We report the electron affinity, ionisation energy and band gap of 8 single layers. All values were obtained from SCAN calculations performed with VASP 6.6.1.

```
crystal   electron affinity (eV)  ionisation energy (eV)  band gap (eV)
ZnCl2                        2.8                     8.2           5.33
SnCl2                        4.3                     7.0           2.66
KI                           1.2                     6.0           4.77
GeO                          3.0                     6.0           3.01
GeBi2Te4                     4.2                     5.3           1.08
GeSb2Te4                     4.3                     5.0           0.74
MoTe2                        3.7                     5.0           1.25
CdO                          4.4                     4.7           0.25
```

Among the crystals considered, ZnCl2 has the highest ionisation energy (8.2 eV), while CdO has the lowest (4.7 eV). With some exceptions, the crystals with a larger band gap also show a higher ionisation energy. One departure from the trend concerns KI and SnCl2: the band gap of KI is larger (4.77 eV versus 2.66 eV), yet its ionisation energy (6.0 eV) is lower than that of SnCl2 (7.0 eV).